We calculated the elastic constant C13, minimum optical phonon frequency and lattice parameter a of 12 crystals of space group I-42m with SevenNet-0, using SevenNet. The values are collected below.

<table>
<tr><th>crystal</th><th>C13 (GPa)</th><th>min. optical phonon at Γ (cm⁻¹)</th><th>a (Å)</th></tr>
<tr><td>Na2CaSiO4</td><td>42.8</td><td>94</td><td>5.858</td></tr>
<tr><td>Li2CdSnS4</td><td>25.6</td><td>69</td><td>5.730</td></tr>
<tr><td>CaAg2SiO4</td><td>39.1</td><td>61</td><td>6.060</td></tr>
<tr><td>ZnCu2PbS4</td><td>55.0</td><td>56</td><td>5.590</td></tr>
<tr><td>HfZnCu2S4</td><td>59.3</td><td>56</td><td>5.475</td></tr>
<tr><td>ZrHf2TiS8</td><td>72.8</td><td>46</td><td>6.171</td></tr>
<tr><td>Zr3HfS8</td><td>79.6</td><td>43</td><td>6.245</td></tr>
<tr><td>ZnAg2PbS4</td><td>53.6</td><td>40</td><td>5.757</td></tr>
<tr><td>ZrHf2TiSe8</td><td>66.4</td><td>32</td><td>6.477</td></tr>
<tr><td>ZrZnCu2Se4</td><td>48.4</td><td>29</td><td>5.778</td></tr>
<tr><td>Ag2HgSiTe4</td><td>35.4</td><td>25</td><td>6.379</td></tr>
<tr><td>Au2HgSiTe4</td><td>41.1</td><td>15</td><td>6.414</td></tr>
</table>

Zr3HfS8 has the highest elastic constant C13, at 79.6 GPa. Li2CdSnS4 has the lowest, at 25.6 GPa. The elastic constant C13 and the minimum optical phonon frequency show no clear relation in this table. Averaged over the 4 crystals that contain hafnium, the elastic constant C13 is 69.5 GPa. For the rest it is 42.6 GPa.